Calculated mean nearest-neighbour distance and density of crystals of the CsCl type

The following table gives the mean nearest-neighbour distance and density of 11 crystals of the CsCl type, as calculated with rev-vdW-DF2 in CP2K. Unlike the other columns, the mean atomic mass was derived from the formula of each crystal rather than calculated.

| crystal | mean nearest-neighbour distance (Å) | mean atomic mass (u) | density (g/cm³) |
|---|---|---|---|
| TaW | 2.794 | 182.4 | 18.041 |
| WMo | 2.741 | 139.9 | 14.650 |
| HfRu | 2.798 | 139.8 | 13.764 |
| LuZn | 2.999 | 120.2 | 9.615 |
| AlIr | 2.606 | 109.6 | 13.356 |
| LaZn | 3.257 | 102.1 | 6.377 |
| LuMg | 3.202 | 99.6 | 6.539 |
| ZrRu | 2.826 | 96.1 | 9.189 |
| TiRu | 2.659 | 74.5 | 8.543 |
| ScRu | 2.765 | 73.0 | 7.450 |
| MgSc | 3.115 | 34.6 | 2.470 |

The density and the mean atomic mass tended to rise together: where the density was higher, the mean atomic mass was usually higher as well. This did not hold for TiRu and LaZn. The density of TiRu, 8.543 g/cm³, exceeded that of LaZn, 6.377 g/cm³, but the mean atomic mass of TiRu was lower, at 74.5 u against 102.1 u. Although its atoms were heavier, LaZn was the less dense of the two because they took up more room, with a volume per atom of 26.60 Å³ against 14.47 Å³ for TiRu. In the series TiRu 8.543 g/cm³, ZrRu 9.189 g/cm³, HfRu 13.764 g/cm³, where a single element was replaced by the next one down its group, the density rose at each step.